Crystals that contain nitrogen and their calculated formation energies

The following table summarizes the formation energies of 15 crystals that contain nitrogen, as calculated with VASP at the LAK level. The values of the mean atomic mass follow from the formula of each crystal and are not computed quantities.

| crystal | structure | mean atomic mass (u) | formation energy (eV/atom) |
|---|---|---|---|
| Hf5C2N3 | R-3m | 96 | -1.5912 |
| Hf4BN3 | Pm-3m | 96 | -1.6102 |
| Hf2NbCN2 | Imm2 | 82 | -1.4295 |
| TaMoCN | R3m | 76 | -0.4968 |
| Nb2N | P-31m | 67 | -1.0230 |
| Sr2N | R-3m | 63 | -0.6449 |
| GaInN2 | R-3m | 53 | 0.0091 |
| MgAgN | half-Heusler | 49 | 0.2663 |
| ScInN2 | P3m1 | 47 | -1.0207 |
| GaAs3N4 | P-4m2 | 44 | 0.7094 |
| NbVN2 | Pmm2 | 43 | -1.1317 |
| ZrTi3NbN5 | I4mm | 40 | -1.6386 |
| MgGeN2 | Pna2_1 | 31 | -0.7337 |
| Ca2NF | P-3m1 | 28 | -2.1273 |
| NaCNO | R3m | 16 | -1.1324 |

Within this set, the mean atomic mass and the formation energy appear to be unrelated. Of all entries, GaAs3N4 shows the highest formation energy (0.7094 eV/atom) and Ca2NF the lowest (-2.1273 eV/atom).